Listed here are 6 crystals with the spinel structure that contain selenium with their lattice parameter a and formation energy, all calculated with MACE-MPA-0 using MACE.

| crystal | a (Å) | formation energy (eV/atom) |
|---|---|---|
| Al2CdSe4 | 10.9370 | -0.7750 |
| Zr2AuSe4 | 11.2540 | -1.0440 |
| CaFe2Se4 | 10.7575 | -0.5039 |
| ZnFe2Se4 | 10.2354 | -0.3387 |
| CuRh2Se4 | 10.4241 | -0.4031 |
| ZnIn2Se4 | 11.2941 | -0.5538 |

Where the formation energy is higher, the lattice parameter a is generally smaller. The tendency does not hold for ZnIn2Se4 and Al2CdSe4. Here the crystal with the higher formation energy, ZnIn2Se4 (-0.5538 eV/atom against -0.7750 eV/atom), has the larger lattice parameter a (11.2941 Å against 10.9370 Å). At 11.2941 Å, the lattice parameter a of ZnIn2Se4 is the largest in the table. The lattice parameter a of ZnFe2Se4, at 10.2354 Å, is the smallest.